## Calculated density of states near the Fermi level and energy above the bulk for sheets that contain hafnium

For 11 sheets that contain hafnium, the density of states near the Fermi level and energy above the bulk were calculated at the PBE+D3(BJ) level in GPAW 26.7.0. The results are tabulated below.

| crystal | form | DOS within 0.2 eV of the Fermi level (states/eV per atom) | energy above the bulk (J/m²) |
|---|---|---|---|
| HfVTe4 | 2 layers | 0.497 | 0.62 |
| HfNbSe4 | 2 layers | 0.430 | 0.56 |
| HfTe2 | 4 layers | 0.286 | 0.55 |
| HfPtTe2Se2 | 2 layers | 0.243 | 0.55 |
| Hf2P3I3 | single layer | 0.242 | 0.55 |
| HfMoS4 | 2 layers | 0.519 | 0.53 |
| ZrHfTe2Se2 | 3 layers | 0.207 | 0.49 |
| Hf3TaSe7S | 2 layers | 0.318 | 0.49 |
| ZrHfTe2S2 | 2 layers | 0.200 | 0.46 |
| HfSnTeSe3 | 2 layers | 0.215 | 0.39 |
| HfTaSn2S8 | 2 layers | 0.151 | 0.37 |

As a rule, where the energy above the bulk was higher, the density of states near the Fermi level was higher too. Against the tendency, Hf2P3I3 shows a higher energy above the bulk than Hf3TaSe7S (0.55 J/m² vs. 0.49 J/m²), while its density of states near the Fermi level is lower (0.242 states/eV per atom vs. 0.318 states/eV per atom). Comparing HfNbSe4 with HfMoS4 gave one more exception. For HfNbSe4, the energy above the bulk was higher (0.56 J/m² as opposed to 0.53 J/m²), whereas the density of states near the Fermi level was lower (0.430 states/eV per atom as opposed to 0.519 states/eV per atom).